# Calculated formation energy and Young's modulus for crystals of space group P-62m

We ran PET-OMAD-S calculations in UPET for 14 crystals of space group P-62m. The table shows the resulting formation energy and Young's modulus.

| crystal | formation energy (eV/atom) | Young's modulus (GPa) |
|---|---|---|
| Mg2Be9Ga | 0.329 | 132 |
| MgBe9Ga2 | 0.317 | 71 |
| Re3P2S3 | -0.025 | 182 |
| PdMoGe | -0.187 | 203 |
| CaInGe | -0.490 | 49 |
| Ta6Si2B | -0.563 | 275 |
| NbMoSi | -0.601 | 272 |
| Ta6AsP5 | -0.841 | 281 |
| Mg4PI5 | -0.932 | 19 |
| Mg4PBr5 | -1.264 | 27 |
| NbVN2 | -1.328 | 497 |
| Mg6SeS5 | -1.427 | 103 |
| Mg4PCl5 | -1.482 | 31 |
| Zr2HfTa3N6 | -1.633 | 383 |

Mg2Be9Ga has the highest formation energy here (0.329 eV/atom). Zr2HfTa3N6 has the lowest (-1.633 eV/atom). The Young's modulus does not follow the formation energy in any obvious way. One element moves down its group in Mg4PCl5 -1.482 eV/atom, Mg4PBr5 -1.264 eV/atom, Mg4PI5 -0.932 eV/atom. Each step raises the formation energy.